Using r2SCAN in the unnamed plane-wave code, we obtain the volume per atom, formation energy and density of 15 crystals of space group Cm that contain carbon. The table below lists the results. The mean atomic mass in the table is not a result of the calculations but follows from the formula.

| crystal | mean atomic mass (u) | volume per atom (Å³) | formation energy (eV/atom) | density (g/cm³) |
|---|---|---|---|---|
| Ge2Sn3C | 85.57 | 24.11 | 0.44 | 5.893 |
| SiSn6C5 | 66.70 | 18.64 | 0.92 | 5.943 |
| Zr4Hf2C3N3 | 66.66 | 12.39 | -1.57 | 8.932 |
| Ta3Nb4VC2N6 | 67.09 | 10.71 | -1.07 | 10.398 |
| Si7C | 26.08 | 17.34 | 0.15 | 2.498 |
| WSiC2 | 58.99 | 11.61 | 0.26 | 8.438 |
| Si4Ge4SnPbC2 | 62.73 | 19.57 | 0.42 | 5.323 |
| W5Mo2C7 | 85.37 | 10.40 | -0.23 | 13.636 |
| SiPb6C5 | 110.94 | 21.87 | 1.08 | 8.425 |
| Si9GeC2 | 29.12 | 16.58 | 0.19 | 2.916 |
| SiGe4C7 | 33.56 | 11.94 | 0.80 | 4.668 |
| Si10SnC | 34.30 | 19.28 | 0.21 | 2.954 |
| Ta3Nb4VC6N2 | 66.59 | 11.11 | -0.52 | 9.956 |
| Ta3Nb4VC8 | 66.34 | 11.30 | -0.25 | 9.753 |
| SiGe6C5 | 43.66 | 13.34 | 0.71 | 5.433 |

Crystals with a higher density tend to have a smaller volume per atom, though the relation is not strict. The tendency does not hold for Ge2Sn3C and Si7C. With 5.893 g/cm³ against 2.498 g/cm³, Ge2Sn3C has the higher density, yet its volume per atom is larger: 24.11 Å³ against 17.34 Å³. Although the atoms of Ge2Sn3C take up more room than those of Si7C, Ge2Sn3C has the higher density. The mean atomic mass explains this: 85.57 u for Ge2Sn3C against 26.08 u for Si7C. The density hardly separates WSiC2 (8.438 g/cm³) from SiPb6C5 (8.425 g/cm³), yet their volume per atom does: 11.61 Å³ against 21.87 Å³.